## Computed values of volume per atom, band gap and density for crystals that contain aluminium

I used GPAW with RPBE to calculate the volume per atom, band gap and density for 19 crystals that contain aluminium. The table gives the values I obtained.

```json
[
  {"crystal": "AlB3N4 (P-43m)", "volume per atom (Å³)": 7.2, "band gap (eV)": 3.628, "density (g/cm³)": 3.3},
  {"crystal": "Al5GaP6 (Pmm2)", "volume per atom (Å³)": 21.4, "band gap (eV)": 1.751, "density (g/cm³)": 2.5},
  {"crystal": "Al4As3P (Pmm2)", "volume per atom (Å³)": 23.4, "band gap (eV)": 1.466, "density (g/cm³)": 3.2},
  {"crystal": "LuAlGaN3 (Imm2)", "volume per atom (Å³)": 11.0, "band gap (eV)": 1.282, "density (g/cm³)": 7.9},
  {"crystal": "AlGa2As2P (Imm2)", "volume per atom (Å³)": 23.5, "band gap (eV)": 0.969, "density (g/cm³)": 4.1},
  {"crystal": "ScAlGaBP4 (P1)", "volume per atom (Å³)": 19.9, "band gap (eV)": 0.945, "density (g/cm³)": 2.9},
  {"crystal": "Y3AlN4 (P-43m)", "volume per atom (Å³)": 16.5, "band gap (eV)": 0.782, "density (g/cm³)": 4.4},
  {"crystal": "AlInAsP (Pmn2_1)", "volume per atom (Å³)": 25.4, "band gap (eV)": 0.692, "density (g/cm³)": 4.1},
  {"crystal": "AlInCu2O4 (P-3m1)", "volume per atom (Å³)": 12.6, "band gap (eV)": 0.600, "density (g/cm³)": 5.5},
  {"crystal": "Al3GaSb2As2 (Fmm2)", "volume per atom (Å³)": 27.5, "band gap (eV)": 0.536, "density (g/cm³)": 4.1},
  {"crystal": "Al2InSbAs2 (I-4m2)", "volume per atom (Å³)": 28.3, "band gap (eV)": 0.515, "density (g/cm³)": 4.3},
  {"crystal": "Al2InSb3 (P3m1)", "volume per atom (Å³)": 32.9, "band gap (eV)": 0.400, "density (g/cm³)": 4.5},
  {"crystal": "AlIn3N4 (P-43m)", "volume per atom (Å³)": 14.8, "band gap (eV)": 0.369, "density (g/cm³)": 6.0},
  {"crystal": "Al2SbAs (P3m1)", "volume per atom (Å³)": 27.4, "band gap (eV)": 0.291, "density (g/cm³)": 3.8},
  {"crystal": "CaAl2 (cubic Laves)", "volume per atom (Å³)": 22.1, "band gap (eV)": 0.000, "density (g/cm³)": 2.4},
  {"crystal": "AlGa2Sb2N (I-4m2)", "volume per atom (Å³)": 23.5, "band gap (eV)": 0.000, "density (g/cm³)": 5.0},
  {"crystal": "LiAl3 (I4/mmm)", "volume per atom (Å³)": 16.8, "band gap (eV)": 0.000, "density (g/cm³)": 2.2},
  {"crystal": "Cr2Al (I4/mmm)", "volume per atom (Å³)": 12.9, "band gap (eV)": 0.000, "density (g/cm³)": 5.6},
  {"crystal": "VAl3 (I4/mmm)", "volume per atom (Å³)": 15.1, "band gap (eV)": 0.000, "density (g/cm³)": 3.6}
]
```

I found the highest density for LuAlGaN3, at 7.9 g/cm³, while the lowest belongs to LiAl3, at 2.2 g/cm³. I also checked whether the volume per atom depends on the density, but the values in the table show no clear link. The mean atomic mass divided by the volume per atom gives the density. If the mass is in u and the volume in Å³, the result times 1.6605 is the density in g/cm³. For the 5 crystals that contain nitrogen, I got a mean density of 5.3 g/cm³, compared with 3.8 g/cm³ for all other crystals in the table.